The table lists 9 crystals of four elements with their mean nearest-neighbour distance, density of states near the Fermi level and formation energy. We calculated these values with r2SCAN, using VASP 6.6.1.

| crystal | structure | mean nearest-neighbour distance (Å) | DOS within 0.2 eV of the Fermi level (states/eV per atom) | formation energy (eV/atom) |
|---|---|---|---|---|
| BaTaAsO2 | P4/mmm | 2.3645 | 0.17 | -2.05 |
| HfTiCN | P3m1 | 2.2029 | 0.34 | -1.34 |
| Hf2Nb3C2N3 | Imm2 | 2.2229 | 0.40 | -1.26 |
| TiVCN | R3m | 2.0850 | 0.41 | -1.23 |
| Ti3Mo2C2N3 | R3m | 2.1224 | 0.43 | -1.01 |
| Nb3VWC5 | R3m | 2.1824 | 0.45 | -0.47 |
| Al4Co2AgRu | I4/mmm | 2.4793 | 0.35 | -0.45 |
| InNi3Au3Sn | Pmm2 | 2.5368 | 0.73 | 0.18 |
| MnCr3GaSn | P4mm | 2.4849 | 0.79 | 0.35 |

Among these crystals, the formation energy is highest for MnCr3GaSn (0.35 eV/atom). It is lowest for BaTaAsO2 (-2.05 eV/atom). A higher formation energy usually goes with a higher density of states near the Fermi level in this set. Al4Co2AgRu and TiVCN form an exception. Al4Co2AgRu leads in formation energy, with -0.45 eV/atom against -1.23 eV/atom. Its density of states near the Fermi level is lower nonetheless, with 0.35 states/eV per atom against 0.41 states/eV per atom. The mean formation energy is -1.21 eV/atom over the 4 crystals that contain nitrogen. It is -0.49 eV/atom over the remaining crystals.